The table below lists the formation energy, density, minimum direct gap and mean nearest-neighbour distance of 15 crystals that contain silicon, all calculated with LDA in CP2K.

| crystal | formation energy (eV/atom) | density (g/cm³) | minimum direct gap (eV) | mean nearest-neighbour distance (Å) |
|---|---|---|---|---|
| Si11Ge (P3m1) | 0.0043 | 2.7 | 1.423 | 2.33 |
| Si5Ge (Imm2) | 0.0059 | 3.0 | 0.984 | 2.34 |
| MgSiAsP (I2_12_12_1) | -0.3425 | 3.0 | 1.301 | 2.34 |
| MgSiN2 (P3m1) | -1.1222 | 3.1 | 1.807 | 1.77 |
| MgSiN2 (R3m) | -1.1189 | 3.1 | 1.795 | 1.77 |
| Si5Sn (Imm2) | 0.0659 | 3.3 | 0.572 | 2.36 |
| ZnSiO3 (Ibam) | -2.4400 | 3.5 | 3.706 | 1.67 |
| Si3N4 (I-43d) | -1.4152 | 3.5 | 4.195 | 1.74 |
| Si3Ge2 (Imm2) | 0.0137 | 3.7 | 0.358 | 2.36 |
| SiGeN2O (P2_1) | -1.4345 | 3.9 | 4.239 | 1.68 |
| Si4GeC5 (I-4) | -0.1291 | 3.9 | 2.089 | 1.88 |
| SiO2 (I4_1/amd) | -2.9617 | 3.9 | 7.198 | 1.75 |
| Si7Sn3 (R3m) | 0.1384 | 3.9 | 0.272 | 2.43 |
| Si5GeSn2 (Cmm2) | 0.1016 | 4.1 | 0.236 | 2.42 |
| Ag3SiP7 (P2_1/m) | -0.0791 | 4.8 | 0.287 | 2.26 |

The largest minimum direct gap here belongs to SiO2, at 7.198 eV. The smallest minimum direct gap belongs to Si5GeSn2, at 0.236 eV. There is a general tendency for the formation energy to be lower where the minimum direct gap is larger, with some exceptions. A case that breaks the pattern is Si5Ge. Its minimum direct gap is larger than that of Ag3SiP7 (0.984 eV vs. 0.287 eV), and still its formation energy is higher, 0.0059 eV/atom against -0.0791 eV/atom for Ag3SiP7.